**Table of formation energy, band gap and lattice parameter a for crystals with the spinel structure**

The table lists formation energy, band gap and lattice parameter a for 9 crystals with the spinel structure, calculated with WC in SIESTA 5.4.2. The mean atomic mass is fixed by the formula and is not a result of the runs.

```
crystal	mean atomic mass (u)	formation energy (eV/atom)	band gap (eV)	a (Å)
MgIn2S4	54.60	-0.9056	1.7	10.8372
MgSc2S4	34.64	-1.9304	1.4	10.6207
Al2CuSe4	61.91	-0.6455	0.0	10.5075
V2CuSe4	68.76	-0.5612	0.0	10.3820
Cr2CuSe4	69.06	-0.4562	0.0	10.3347
Mg2ZrO4	29.12	-3.1061	4.5	8.6686
Mg2SnO4	33.05	-2.3212	1.8	8.6473
NaTi2O4	26.10	-2.9963	0.0	8.6295
Mg2SiO4	20.10	-2.8550	4.7	8.1081
```

Crystals with a higher formation energy mostly have a higher mean atomic mass, with some exceptions. Mg2SiO4 and Mg2ZrO4 go against this: Mg2SiO4 has the higher formation energy (-2.8550 eV/atom against -3.1061 eV/atom) but the lower mean atomic mass (20.10 u against 29.12 u). Mean formation energy: -2.8197 eV/atom for the 4 crystals that contain oxygen, -0.8998 eV/atom for the others. Formation energy is highest for Cr2CuSe4 (-0.4562 eV/atom) and lowest for Mg2ZrO4 (-3.1061 eV/atom).